Table of minimum direct gaps for crystals that contain iodine

This table holds the minimum direct gaps of 10 crystals that contain iodine. The numbers come from PBE calculations run in FLEUR MaX-R8.1. The structures used here come from an earlier relaxation with LDA, which is another method. The mean atomic mass does not come from the calculations. You can get it from the formula alone.

| crystal | mean atomic mass (u) | minimum direct gap (eV) |
|---|---|---|
| Sr2FeI6 (Fm-3m) | 110.28 | 0.62 |
| Tl2ICl (R-3m) | 142.78 | 1.75 |
| K3ICl2 (P-6m2) | 52.52 | 3.57 |
| Ca4SiIBr3 (P-43m) | 61.67 | 0.56 |
| Sr2IBr3 (P-6m2) | 90.31 | 3.27 |
| Cs2ICl (R-3m) | 107.04 | 4.25 |
| K2ICl (R-3m) | 60.14 | 4.05 |
| Li2ICl (R-3m) | 44.06 | 3.42 |
| Ba4ICl7 (Pm) | 77.03 | 4.13 |
| Rb2ICl (R-3m) | 83.32 | 4.04 |

- Ca4SiIBr3 has the smallest minimum direct gap of all entries. Cs2ICl has the largest minimum direct gap.
- The minimum direct gap does not tell you much about the mean atomic mass here. We see no clear trend.
- Split the table into two groups. The 7 crystals that contain chlorine have a mean minimum direct gap of 3.60 eV. The rest have a mean of 1.48 eV.
- Going down a group gives this series: K2ICl 4.05 eV, Rb2ICl 4.04 eV, Cs2ICl 4.25 eV. The minimum direct gap shows no steady rise or fall.